Calculations with r2SCAN+D3(BJ) in the unnamed plane-wave code gave the maximum atomic spin moments of 8 crystals that contain vanadium, which are listed here. Structural relaxation preceded these calculations and was carried out with PBE+D3(BJ). The mean atomic mass in the table is taken from the chemical formula, not from the calculations.

```
crystal,mean atomic mass (u),max. spin moment of an atom (μB)
VBrCl (Cm),55.43,2.42
HfVS4 (C2/m),59.61,1.13
VWS4 (P-6m2),60.50,0.85
VPtS4 (P2/m),62.38,1.21
VMoTe2S2 (P3m1),77.70,0.84
VReTe2S2 (P-6m2),92.75,0.96
VGaTe4 (P2/m),105.18,1.68
VPtTe2Se2 (Pm),109.86,1.36
```

Sorting by the mean atomic mass does not bring the maximum atomic spin moment into any recognizable order. Of the crystals listed, VBrCl has the largest maximum atomic spin moment (2.42 μB) and VMoTe2S2 the smallest maximum atomic spin moment (0.84 μB).

Calculations of this kind say nothing about whether each of these crystals can be prepared. Several are hypothetical.